Lattice parameter c, formation energy and minimum optical phonon frequency for crystals of space group Pm that contain phosphorus

The table below gives calculated lattice parameter c, formation energy and minimum optical phonon frequency for 8 crystals of space group Pm that contain phosphorus, obtained with PBE as implemented in the unnamed plane-wave code.

\begin{tabular}{lrrr}
\hline
crystal & c (Å) & formation energy (eV/atom) & min. optical phonon at Γ (cm⁻¹) \\
\hline
TaNb3P4 & 6.589 & -0.400 & 71.2 \\
AlGa2As2P & 9.802 & -0.422 & 60.7 \\
Al4SbAsP2 & 7.032 & -0.421 & 57.5 \\
AlInAsP & 8.261 & -0.383 & 55.9 \\
Zr2As3PS12 & 7.374 & -0.517 & 50.3 \\
Ga4SbAsP2 & 7.051 & -0.279 & 47.4 \\
In4SbAsP2 & 7.594 & -0.167 & 34.5 \\
Si5GeP8 & 9.631 & 0.022 & -151.7 \\
\hline
\end{tabular}

There is a broad tendency for a higher minimum optical phonon frequency to go with a lower formation energy. TaNb3P4 and Zr2As3PS12 go against this tendency. The minimum optical phonon frequency of TaNb3P4 is higher (71.2 cm⁻¹ compared with 50.3 cm⁻¹), but its formation energy, at -0.400 eV/atom, is higher than the -0.517 eV/atom of Zr2As3PS12. The entries Al4SbAsP2 57.5 cm⁻¹, Ga4SbAsP2 47.4 cm⁻¹, In4SbAsP2 34.5 cm⁻¹ differ in a single element, taken from successive rows of one group. Going down the group, the minimum optical phonon frequency decreases each time. TaNb3P4 has the highest minimum optical phonon frequency of all entries, at 71.2 cm⁻¹. At the other end is Si5GeP8, with -151.7 cm⁻¹. Where a phonon frequency in the table is negative, it should be read as an imaginary frequency, and the structure is then not stable as it stands. Calculations of this kind cannot tell whether every crystal listed here can be made. Some are known only as theoretical structures.